The values of density, Fermi velocity, density of states near the Fermi level and mean nearest-neighbour distance shown here for 8 elemental crystals were obtained from calculations with r2SCAN+D3(BJ), run in the unnamed code.

```
crystal        density (g/cm³)  mean Fermi velocity (×10⁵ m/s)  DOS within 0.2 eV of the Fermi level (states/eV per atom)  mean nearest-neighbour distance (Å)
Ag (P6_3/mmc)           10.604                           14.29                                                      0.262                               2.8747
V (bcc)                  6.502                            4.20                                                      1.657                               2.5662
Ru (hcp)                12.566                            7.32                                                      0.750                               2.6335
Nb (bcc)                 8.732                            5.97                                                      1.419                               2.8419
S (P4_2/mnm)             2.353                            5.45                                                      0.510                               1.8850
Ti (bcc)                 4.741                            3.10                                                      2.139                               2.7927
Ta (bcc)                16.846                            6.29                                                      1.233                               2.8509
Mo (bcc)                10.329                            8.51                                                      0.559                               2.7161
```

Of all the entries, Ti reaches the highest density of states near the Fermi level and Ag the lowest, with 2.139 states/eV per atom and 0.262 states/eV per atom respectively. In most pairs of crystals, the one with the higher Fermi velocity has the lower density of states near the Fermi level. A departure from this pattern is seen for Ru and S. Their Fermi velocities are 7.32 ×10⁵ m/s and 5.45 ×10⁵ m/s, so Ru has the higher Fermi velocity, but the densities of states near the Fermi level are 0.750 states/eV per atom and 0.510 states/eV per atom, so the density of states near the Fermi level of Ru is higher.